## Crystals of two elements and their minimum optical phonon frequency, mean nearest-neighbour distance and maximum zone-centre phonon frequency without LO shift

Set out below are the minimum optical phonon frequency, mean nearest-neighbour distance and maximum zone-centre phonon frequency without LO shift of 15 crystals of two elements. Every value was calculated with VASP 6.6.1, using PBEsol.

```
crystal              min. optical phonon at Γ (cm⁻¹)  mean nearest-neighbour distance (Å)  max. phonon at Γ, no LO shift (cm⁻¹)
Ti2Sn (P6_3/mmc)                               66.13                                 2.73                                 287.2
InAg (P-3m1)                                   36.69                                 2.87                                 160.0
PtRu5 (P-6m2)                                  72.61                                 2.61                                 271.9
Li3In (Fm-3m)                                 202.73                                 2.85                                 360.0
ScAu2 (cubic Laves)                           -53.11                                 2.87                                 239.6
SiGe2 (Imm2)                                   83.27                                 2.41                                 401.9
RhTe2 (CdI2 type)                             117.36                                 2.64                                 197.3
Si5Ge3 (P-4m2)                                 91.20                                 2.38                                 474.7
AlRu (WC type)                                233.33                                 2.55                                 395.2
TaCu3 (Cu3Au type)                            109.40                                 2.66                                 179.0
AlNi (Cmcm)                                    67.32                                 2.37                                 409.1
TiO2 (P4_12_12)                                20.92                                 1.81                                 997.6
NiAg (R-3m)                                   113.60                                 2.66                                 249.1
SiC2 (P-3m1)                                  191.43                                 1.63                                1126.8
Al2O3 (Cmcm)                                   65.27                                 1.87                                 748.6
```

Taken as a whole, the table shows the mean nearest-neighbour distance decreasing as the maximum zone-centre phonon frequency without LO shift increases, albeit not in every case. The tendency does not hold for Li3In and RhTe2. Although the maximum zone-centre phonon frequency without LO shift of Li3In is higher (360.0 cm⁻¹ as against 197.3 cm⁻¹), its mean nearest-neighbour distance of 2.85 Å is larger than the 2.64 Å of RhTe2. As is customary, imaginary phonon frequencies appear in the table as negative numbers. Any such value indicates that the structure in question is not stable as it stands.